Crystals that contain tin: net spin moment per atom and volume per atom

For 15 crystals that contain tin we calculated the net spin moment per atom and volume per atom with PBE+U in VASP, and the results are gathered in the table below. The mean atomic mass is included for reference and is fixed by the formula, not by any calculation.

| crystal | net moment per atom (μB) | mean atomic mass (u) | volume per atom (Å³) |
|---|---|---|---|
| Gd3Pt8Sn3 (Pnnm) | 1.540 | 170.6 | 20.25 |
| GdOs4Sn6 (I-42m) | 0.000 | 148.2 | 21.85 |
| Eu4PdSn (F-43m) | 4.916 | 138.8 | 33.66 |
| Gd2Ru3Sn9 (Cmcm) | 1.089 | 120.4 | 22.44 |
| Gd3Co2Sn7 (P-1) | 0.000 | 118.4 | 23.56 |
| GdIn2Ru4Sn4 (I-42m) | 0.000 | 115.1 | 21.77 |
| EuGaSn (Cmcm) | 0.000 | 113.5 | 28.08 |
| EuCoSn3 (Cmmm) | 1.439 | 113.4 | 25.33 |
| GdCu5Sn (Pnma) | 0.000 | 84.8 | 15.93 |
| CrTlSnF7 (Cmcm) | 0.000 | 50.8 | 15.85 |
| CsMnSnF7 (Cmcm) | 0.000 | 44.0 | 16.24 |
| Mn2Sn2O7 (Fd-3m) | 0.727 | 41.8 | 12.22 |
| Cr3Sn2O9 (Cc) | 0.286 | 38.4 | 14.62 |
| NaNiSnO4 (Pmc2_1) | 0.143 | 37.8 | 12.88 |
| Na2CoSnO4 (Pc) | 0.375 | 36.0 | 15.24 |

Taken as a group, the 3 crystals that contain europium have a mean net spin moment per atom of 2.118 μB, the others one of 0.347 μB. We could not find any clear connection between the net spin moment per atom and the mean atomic mass in these crystals.